**Work function and density of states near the Fermi level for films with (100) faces: calculated values**

For 10 films with (100) faces, the work function and density of states near the Fermi level were calculated with rSCAN, using GPAW, and are collected in the following table. Structural relaxation had been carried out beforehand with PBEsol.

```
crystal         crystal structure                    film  work function (eV)  DOS within 0.2 eV of the Fermi level (states/eV per atom)
HfTiSi2(100)               Pmn2_1                   3.7 Å                4.26                                                      0.587
NbAl2Ru(100)                I-4m2                   3.9 Å                4.01                                                      0.902
WP(100)                         –   8 Å, P at the surface                5.07                                                      0.499
TiGeSb(100)                     –  7 Å, Sb at the surface                4.32                                                      0.676
PtGe2(100)                   Pnnm                  14.4 Å                4.94                                                      0.411
Zr5Ti3Nb2(100)                  –  8 Å, Nb at the surface                3.53                                                      1.188
CeIr2P2(100)               P4/nmm                   8.2 Å                4.13                                                      0.862
In4Au(100)                   C2/m                  12.1 Å                4.21                                                      0.403
NbAl3(100)                      –  8 Å, Al at the surface                4.46                                                      0.558
AgAuPdSn(100)              Pmn2_1                   9.4 Å                4.75                                                      0.391
```

The density of states near the Fermi level is highest for Zr5Ti3Nb2(100) (1.188 states/eV per atom) and lowest for AgAuPdSn(100) (0.391 states/eV per atom). Where the work function is larger, the density of states near the Fermi level is mostly lower. An exception is seen with NbAl3(100) and In4Au(100): NbAl3(100) has the larger work function (4.46 eV against 4.21 eV), yet its density of states near the Fermi level (0.558 states/eV per atom) is higher than that of In4Au(100) (0.403 states/eV per atom). The mean density of states near the Fermi level is 0.883 states/eV per atom among the 3 crystals that contain niobium and 0.547 states/eV per atom among the others.